# Computed transverse speed of sound, elastic constant C33 and elastic constant C11 of selected crystals of three elements

The table below gives the transverse speed of sound, elastic constant C33 and elastic constant C11 of 13 crystals of three elements, all calculated with MACE-MPA-0 in MACE.

| crystal | structure | transverse speed of sound (km/s) | C33 (GPa) | C11 (GPa) |
|---|---|---|---|---|
| SnPb6Se7 | I4/mmm | 1.7 | 99 | 71.3 |
| Lu2Se2S | P-6m2 | 1.8 | 155 | 106.0 |
| BaLi9Co2 | P6/mmm | 2.1 | 19 | 43.6 |
| Mg2Zn3Se5 | R3m | 2.3 | 97 | 83.4 |
| TiMnSb2 | P-3m1 | 2.3 | 83 | 92.0 |
| Y3Zn2Ag | P4/mmm | 2.3 | 88 | 90.6 |
| LaNdO3 | P3m1 | 2.3 | 135 | 198.8 |
| LuYO3 | P3m1 | 2.5 | 192 | 263.8 |
| CoNi3Pd4 | R3m | 2.6 | 317 | 287.3 |
| Ga5P4N | R3m | 3.0 | 160 | 134.5 |
| Ti7VC4 | R3m | 3.6 | 247 | 253.3 |
| TaMoC2 | P-3m1 | 3.9 | 716 | 609.1 |
| Sc3InO6 | R3 | 4.0 | 246 | 282.0 |

Of the crystals listed, Sc3InO6 has the highest transverse speed of sound, at 4.0 km/s, and SnPb6Se7 the lowest, at 1.7 km/s. There is a general tendency for the transverse speed of sound to be higher in crystals with a higher elastic constant C11. The tendency does not hold for Lu2Se2S and Mg2Zn3Se5. With an elastic constant C11 of 106.0 GPa, Lu2Se2S exceeds Mg2Zn3Se5 (83.4 GPa), while its transverse speed of sound of 1.8 km/s is lower than the 2.3 km/s of Mg2Zn3Se5. Another exception concerns LuYO3 and Ga5P4N. Of the two, LuYO3 has the higher elastic constant C11, 263.8 GPa as opposed to 134.5 GPa, whereas its transverse speed of sound is lower: 2.5 km/s for LuYO3 and 3.0 km/s for Ga5P4N. Crystals that contain selenium, 3 in number, show a mean transverse speed of sound of 1.9 km/s, compared with 2.9 km/s for the rest. The elastic constants C11 of CoNi3Pd4 and Sc3InO6, 287.3 GPa and 282.0 GPa, are nearly equal, whereas their transverse speeds of sound, 2.6 km/s and 4.0 km/s, are distinctly apart.